## Calculated minimum optical phonon frequency and Drude plasma energy of crystals of space group Pmmm

We calculated the minimum optical phonon frequency and Drude plasma energy of 9 crystals of space group Pmmm with PBEsol, using VASP, and the results are collected in the following table.

| crystal | min. optical phonon at Γ (cm⁻¹) | Drude plasma energy (eV) |
|---|---|---|
| Al5Cu | 95.61 | 9.86 |
| TiTaW2 | 127.44 | 7.49 |
| TaW2Mo | 144.09 | 7.08 |
| Co2PdPt | 96.01 | 6.53 |
| Ag3Pt | 76.36 | 6.44 |
| FeCoPt2 | 85.55 | 6.23 |
| TiNbCu2 | 124.49 | 6.18 |
| AlCo2Pt | 142.79 | 4.83 |
| TiAlCoNi | 110.35 | 4.67 |

- The minimum optical phonon frequency ranges from 76.36 cm⁻¹ for Ag3Pt to 144.09 cm⁻¹ for TaW2Mo.
- A comparison of the Drude plasma energy with the minimum optical phonon frequency reveals no clear trend for the crystals listed.
- A similar Drude plasma energy does not imply a similar minimum optical phonon frequency, as FeCoPt2 (6.23 eV, 85.55 cm⁻¹) and TiNbCu2 (6.18 eV, 124.49 cm⁻¹) show.